## Survey of outward shift of the neighbours, maximum shift of a host atom and defect formation energy in point defects in crystals that contain cobalt

For 14 point defects in crystals that contain cobalt, the outward shift of the neighbours, maximum shift of a host atom and defect formation energy were calculated with PBEsol in the unnamed code. The results follow.

| crystal | crystal structure | defect | mean outward shift of neighbours (Å) | max. shift of a host atom (Å) | defect formation energy (eV) |
|---|---|---|---|---|---|
| CoSbS | P2_13 | Sb-on-Co antisite, cell of 24 atoms | 0.3 | 0.37 | 3.42 |
| Co3Ni3As4P2 | Cm | Co-on-P antisite (next to 3 Co and 2 Ni), cell of 24 atoms | 0.1 | 0.33 | 2.36 |
| CoNiSi4 | C2/m | Ni-on-Si antisite (next to 1 Co and 3 Ni), cell of 36 atoms | 0.1 | 0.11 | 0.94 |
| CoNi3SiGe3 | Pm | Si-on-Ni antisite (next to 2 Co, 4 Ge, 2 Ni and 2 Si), cell of 32 atoms | 0.0 | 0.18 | 2.14 |
| FeCo | P2_1/m | Co-on-Fe antisite, cell of 32 atoms | 0.0 | 0.03 | 0.09 |
| Co2SiGe | P2_1 | Co-on-Si antisite (next to 7 Co, 5 Ge and 1 Si), cell of 32 atoms | 0.0 | 0.19 | 2.03 |
| Al3CoRu2 | Cmmm | Al vacancy (14-fold site), cell of 23 atoms | 0.0 | 0.12 | 4.47 |
| HfTiCo2Sb2 | R3m | Co vacancy (next to 1 Hf, 4 Sb and 3 Ti), cell of 23 atoms | 0.0 | 0.08 | 2.36 |
| Ti3Co3SiGe2 | P-6 | Co-on-Ti antisite, cell of 27 atoms | 0.0 | 0.16 | 1.71 |
| CoNi3Si3Ge | Pm | Ge vacancy, cell of 31 atoms | 0.0 | 0.13 | 2.41 |
| LaCoSi | P4/nmm | Co-on-Si antisite, cell of 24 atoms | -0.1 | 0.09 | 2.70 |
| Co3NiSi8 | R-3m | Co vacancy (site 2 of 2), cell of 35 atoms | -0.1 | 0.06 | 2.65 |
| Co3Ni2Si10 | R-3m | Si vacancy (site 1 of 5), cell of 44 atoms | -0.1 | 0.13 | 2.64 |
| Al2CoO4 | spinel | Al-on-Co antisite, cell of 56 atoms | -0.1 | 0.13 | -4.09 |

Of all entries, the Al vacancy in Al3CoRu2 has the highest defect formation energy, at 4.47 eV. The Al-on-Co antisite in Al2CoO4 has the lowest, at -4.09 eV. No clear relation between defect formation energy and maximum shift of a host atom is apparent in this table.